**Calculated volume per atom and density of states near the Fermi level of crystals that contain titanium**

Listed here are volume per atom and density of states near the Fermi level for 13 crystals that contain titanium. They were obtained from calculations with SIESTA 5.4.2 at the WC level. Mean atomic masses in the table are derived from the formulae, not from the calculations.

```
crystal            mean atomic mass (u)  volume per atom (Å³)  DOS within 0.2 eV of the Fermi level (states/eV per atom)
TiSn (P6_3mc)                        83                23.818                                                        1.0
TiReB (Fmmm)                         82                11.593                                                        0.4
TiAg (CsCl type)                     78                16.980                                                        0.9
TiMo (C2/m)                          72                15.858                                                        1.2
TiAlWC (P6_3mc)                      68                13.290                                                        0.4
TiWC2 (R-3m)                         64                10.174                                                        0.3
Ti2PdPtSi4 (Pm)                      64                15.288                                                        0.3
TiNbMo2Si4 (Pmm2)                    56                14.810                                                        0.5
Ti2AlMo (P4/mmm)                     55                15.871                                                        0.7
ZrTi3Si4 (Pmmm)                      43                15.168                                                        0.6
TiS (NiAs type)                      40                14.504                                                        0.6
Ti3AlSi (Pm-3m)                      40                18.972                                                        0.8
NaTi2O4 (Imm2)                       26                11.976                                                        0.2
```

A larger volume per atom mostly goes with a higher density of states near the Fermi level in this set. The tendency does not hold for Ti2PdPtSi4 compared with TiS. With a larger volume per atom (15.288 Å³, against 14.504 Å³ for TiS), Ti2PdPtSi4 has a lower density of states near the Fermi level, 0.3 states/eV per atom against 0.6 states/eV per atom. TiMo (volume per atom 15.858 Å³) and Ti2AlMo (volume per atom 15.871 Å³) are nearly matched in volume per atom. Their densities of states near the Fermi level, 1.2 states/eV per atom and 0.7 states/eV per atom, are not.